This table covers 13 crystals that contain zinc. It shows minimum direct gap and effective hole mass. Each value is an LDA result from SIESTA. Structure relaxation was done separately, with r2SCAN.

```
crystal               minimum direct gap (eV)  hole mass (mₑ)
ZnCO3 (R-3c)                              4.8             1.7
Ta2Zn4O9 (P-3c1)                          3.1             1.4
Zn2SiO4 (Pbam)                            2.6             1.1
ZnS (P6_3mc)                              2.2             0.4
ScZn4AlO7 (P6_3/mmc)                      2.1             1.2
Zn2SeS (Cm)                               1.7             0.4
Mg2Zn3O5 (Imm2)                           1.6             1.2
Zn5SnTe6 (P3m1)                           0.9             0.3
ZnIn4CdSe8 (C2)                           0.9             0.2
Zn2HgS3 (P3m1)                            0.4             0.3
Zn4TeSe2S (P3m1)                          0.4             0.2
ZnAg2SnS4 (Pmn2_1)                        0.4             0.2
ZnSn2Pb3S6 (P4mm)                         0.3             0.1
```

Crystals with a larger effective hole mass mostly have a larger minimum direct gap as well. The trend is not strict. Not every crystal fits. Mg2Zn3O5 has a larger effective hole mass than ZnS (1.2 mₑ against 0.4 mₑ), but a smaller minimum direct gap (1.6 eV against 2.2 eV).

Compare the two ends. ZnCO3 shows the largest minimum direct gap, 4.8 eV. ZnSn2Pb3S6 shows the smallest minimum direct gap, 0.3 eV. Split the table in two. The 5 crystals that contain oxygen average 2.8 eV in minimum direct gap, the others 0.9 eV.